Below are the band gap, effective hole mass and effective electron mass of 7 crystals that contain sulfur. All values come from LDA calculations run in GPAW. Before these calculations, all structures were relaxed with PBE. Measured band gaps are usually larger than those calculated with LDA.

```
crystal            band gap (eV)  hole mass (mₑ)  electron mass (mₑ)
TaNbS5 (Cm)                 0.51             1.0                0.58
Pb6TeSe4S (P-6m2)           0.75             0.4                0.24
Be3HgS4 (P3m1)              0.84             0.6                0.29
Pb2SeS (Imma)               0.32             0.1                0.16
HfZnTl2S4 (C2/m)            0.88             0.6                0.68
ScCuS2 (I-42d)              1.10             1.3                1.01
ScTaPb2S6 (Pmma)            0.34             0.8                0.37
```

The largest band gap in the table belongs to ScCuS2, at 1.10 eV, and the smallest to Pb2SeS, at 0.32 eV. In general, the band gap is larger where the effective electron mass is larger, with some exceptions. For TaNbS5 and Be3HgS4, things go the other way: TaNbS5 leads in effective electron mass with 0.58 mₑ against 0.29 mₑ, but its band gap is smaller, at 0.51 eV compared with 0.84 eV.